Table of band gaps for crystals that contain selenium

Here you find calculated band gaps for 6 crystals that contain selenium. The method is optB88-vdW+U, and the program is VASP 6.6.1. We did not relax the structures with the same method. The relaxation was done before, with HSE06. No calculation is needed for the mean atomic mass. The formula gives it.

```
crystal        structure  band gap (eV)  mean atomic mass (u)
Ga2CuAgTe2Se2         C2            0.4                  90.5
Ga2CuAgTe2SeS         P1            0.5                  84.6
Al2Au2SeS3            C2            1.5                  77.9
Al2Ag2SeS3            C2            1.7                  55.6
Al2Cu2SeS3            C2            2.2                  44.5
Li2Al2SeS3            C2            3.4                  30.4
```

If you sort the crystals by mean atomic mass, you get exactly the reverse of the order by band gap. There is no exception. Ga2CuAgTe2Se2 has the smallest band gap of all entries. Li2Al2SeS3 has the largest band gap.